### Table of volume per atom and effective hole mass: crystals that contain gallium

This table holds calculated volume per atom and effective hole mass for 11 crystals that contain gallium. The method was PBEsol, and the program was SIESTA 5.4.2.

```
crystal            volume per atom (Å³)  hole mass (mₑ)
AlGaO3 (C2/m)                       9.9            3.62
Al2Ga2SiO8 (C2/m)                  10.0            3.09
YScAlGaN4 (P2/m)                   11.4            0.23
LuGaO3 (R3m)                       12.7            1.53
GaAlP2 (P3m1)                      20.6            0.31
AlGa3AsP3 (Cm)                     21.2            0.20
Ga2HgS4 (Aem2)                     21.9            0.82
Lu2ScGaS6 (P-6m2)                  22.4            0.27
Al2GaAs3 (P3m1)                    23.1            0.17
GaInSe2 (Pmn2_1)                   24.1            0.44
Al3Ga2Sb4As (Cm)                   28.1            0.11
```

Crystals with a larger effective hole mass mostly have a smaller volume per atom. An exception is Ga2HgS4. Its effective hole mass, 0.82 mₑ, is larger than that of YScAlGaN4, 0.23 mₑ, but its volume per atom, 21.9 Å³, is larger than the 11.4 Å³ of YScAlGaN4. Split by whether they contain oxygen, the crystals give mean volumes per atom of 10.9 Å³ for the 3 that do and 21.6 Å³ for the others.